### Formation energy, density and mean nearest-neighbour distance of crystals that contain nickel

For 8 crystals that contain nickel, the table gives the formation energy, density and mean nearest-neighbour distance. These are calculated values, obtained with SevenNet-0 in SevenNet.

| crystal | structure | formation energy (eV/atom) | density (g/cm³) | mean nearest-neighbour distance (Å) |
|---|---|---|---|---|
| FeNi2Mo | P4/mmm | 0.00 | 9.37 | 2.4938 |
| FeNi | R-3m | -0.02 | 8.44 | 2.5081 |
| ZnNi | CsCl type | -0.24 | 8.57 | 2.4995 |
| Ni2B | I4/mcm | -0.31 | 8.08 | 2.1239 |
| Ni8SiGe3 | P-6m2 | -0.34 | 8.51 | 2.3710 |
| CoNiPd2Si8 | Pmmm | -0.35 | 5.21 | 2.3606 |
| CoNi3Si4 | Pm | -0.54 | 5.97 | 2.2942 |
| Zr6NiTe2 | P-62m | -0.59 | 7.44 | 2.8206 |

The formation energy is highest for FeNi2Mo, at 0.00 eV/atom, and lowest for Zr6NiTe2, at -0.59 eV/atom. On the whole, the density is higher where the formation energy is higher, although this is a tendency and not a strict rule. One exception: CoNiPd2Si8 has a higher formation energy than Zr6NiTe2 (-0.35 eV/atom against -0.59 eV/atom), while its density is lower (5.21 g/cm³ against 7.44 g/cm³).